Entropy at 298 K, Grüneisen parameter and Debye temperature in crystals of three elements

This table reports calculated entropy at 298 K, Grüneisen parameter and Debye temperature for 18 crystals of three elements. The calculations used PBEsol in VASP.

| crystal | entropy at 298 K (J/(K·mol of atoms)) | Grüneisen parameter at 300 K | elastic Debye temperature (K) |
|---|---|---|---|
| TiAlN2 (I-42d) | 15 | 0.83 | 672.55 |
| Al8Ru3Os (Immm) | 22 | 1.71 | 596.04 |
| Hf3TaC4 (Pm-3m) | 20 | 1.76 | 575.93 |
| NaNbO3 (R3c) | 21 | 1.13 | 500.29 |
| NbFeAs (half-Heusler) | 25 | 1.60 | 475.89 |
| Ti3RuOs2 (P-3m1) | 27 | 1.69 | 452.29 |
| LuAsO4 (I4_1/amd) | 20 | 0.67 | 436.81 |
| TiAlAg (P6_3/mmc) | 32 | 1.79 | 406.18 |
| Be3HgS4 (P-43m) | 22 | 0.87 | 390.61 |
| GaAl3As4 (R3m) | 29 | 0.61 | 366.25 |
| ZrPdSn (half-Heusler) | 34 | 1.65 | 327.74 |
| Zn4TeO3 (P-43m) | 29 | 1.06 | 290.70 |
| Ga2HgS4 (I-4) | 32 | 0.64 | 252.01 |
| K4Br3Cl (Pm-3m) | 47 | 1.66 | 184.51 |
| Cu4Br3Cl (P-43m) | 43 | 0.88 | 182.03 |
| LuTlTe2 (R-3m) | 51 | 1.54 | 172.92 |
| Cu3AgI4 (P-43m) | 47 | 1.17 | 161.43 |
| CsRb3Br4 (Pm-3m) | 56 | 1.65 | 130.77 |

The entropy at 298 K of CsRb3Br4, 56 J/(K·mol of atoms), is the highest entropy at 298 K in the set. At the other end lies TiAlN2, with 15 J/(K·mol of atoms). For the majority of entries, a higher Debye temperature is accompanied by a lower entropy at 298 K. Comparing Al8Ru3Os with LuAsO4 gives a counterexample. The Debye temperature of Al8Ru3Os (596.04 K) exceeds that of LuAsO4 (436.81 K), while the entropy at 298 K of Al8Ru3Os (22 J/(K·mol of atoms)) is higher than that of LuAsO4 (20 J/(K·mol of atoms)). Ti3RuOs2 and Be3HgS4 do not follow the tendency either. The Debye temperature of Ti3RuOs2 (452.29 K) is higher than that of Be3HgS4 (390.61 K), and the entropy at 298 K of Ti3RuOs2 (27 J/(K·mol of atoms)) is nevertheless higher than that of Be3HgS4 (22 J/(K·mol of atoms)). The 3 crystals that contain bromine have a mean entropy at 298 K of 49 J/(K·mol of atoms), the others one of 28 J/(K·mol of atoms).